## Maximum gap near the Fermi level, distance to the site's neighbours and change in volume per atom across point defects in crystals that contain arsenic

For 9 point defects in crystals that contain arsenic, the table gives the maximum gap near the Fermi level, distance to the site's neighbours and change in volume per atom as PBE calculations in the unnamed plane-wave code yield them.

| crystal | crystal structure | defect | max. gap near the Fermi level (eV) | mean distance to neighbours (Å) | change in volume (%) |
|---|---|---|---|---|---|
| Ga2In2AsP3 | Cmm2 | Te-doped, cell of 32 atoms | 0.334 | 2.7986 | 2.494 |
| Al2In2As3P | Fmm2 | 10% Hg | 0.557 | 2.6326 | -0.167 |
| OsAsP | Pmn2_1 | Te-doped, cell of 24 atoms | 0.280 | 2.6025 | 2.215 |
| Ga2AsP | Cm | 25% S | 0.405 | 2.4893 | 2.510 |
| Ga3As2P | P3m1 | Ge-doped, +0.5% biaxial strain in the (0001) plane, cell of 24 atoms | 0.403 | 2.4605 | 0.687 |
| Al5As2P3 | R3m | S-doped, cell of 40 atoms | 1.178 | 2.4568 | -0.996 |
| Al4SbAsP2 | Pm | 8.33% Si | 0.592 | 2.4404 | 0.294 |
| GaAlAs2 | Pmn2_1 | Si-doped, cell of 32 atoms | 0.893 | 2.4310 | -0.005 |
| BAs | zinc blende | Ge-doped, cell of 54 atoms | 1.074 | 2.3373 | 2.179 |

S-doped Al5As2P3 has the largest maximum gap near the Fermi level in the table, 1.178 eV, and Te-doped OsAsP the smallest, 0.280 eV. A larger distance to the site's neighbours usually goes with a smaller maximum gap near the Fermi level, although the trend is not strict. One exception involves Al2In2As3P with 10% Hg and Ge-doped Ga3As2P. Although Al2In2As3P with 10% Hg has the larger distance to the site's neighbours, with 2.6326 Å against 2.4605 Å, its maximum gap near the Fermi level of 0.557 eV is larger than that of Ge-doped Ga3As2P, 0.403 eV.